Table of elastic constant C11, volume per atom and elastic constant C33 for crystals of four elements

Using UPET with PET-OMat-S, elastic constant C11, volume per atom and elastic constant C33 were calculated for 9 crystals of four elements. The table gives the results.

| crystal | structure | C11 (GPa) | volume per atom (Å³) | C33 (GPa) |
|---|---|---|---|---|
| FeCo3Ni3Ru | P-4m2 | 236.12 | 11.36 | 248 |
| Ca2TaFeO6 | P4/mmm | 345.64 | 12.55 | 267 |
| Mn3CoNiPd | P4mm | 193.17 | 13.05 | 213 |
| CrAl2FeGe2 | P-4m2 | 174.74 | 15.00 | 240 |
| Ti2TaAl12Mo | P4/mmm | 187.74 | 15.65 | 236 |
| CuAgPdSn | R3m | 146.07 | 16.78 | 167 |
| La2Al3Ga3Pd4 | P6/mmm | 156.97 | 18.79 | 181 |
| Ca6AsPN2 | P4/mmm | 142.89 | 21.37 | 143 |
| InAu2BiSb2 | R3m | 77.35 | 27.25 | 58 |

Broadly, where the elastic constant C11 is higher, the volume per atom is smaller. Compare Ca2TaFeO6 with FeCo3Ni3Ru. The elastic constant C11 of Ca2TaFeO6 is 345.64 GPa, that of FeCo3Ni3Ru 236.12 GPa, and yet the volume per atom of Ca2TaFeO6 (12.55 Å³) is larger than that of FeCo3Ni3Ru (11.36 Å³). Between InAu2BiSb2 (77.35 GPa) and Ca2TaFeO6 (345.64 GPa) lies the whole spread of elastic constant C11 in this table. The 3 crystals that contain iron have a mean elastic constant C11 of 252.17 GPa. The others average 150.70 GPa.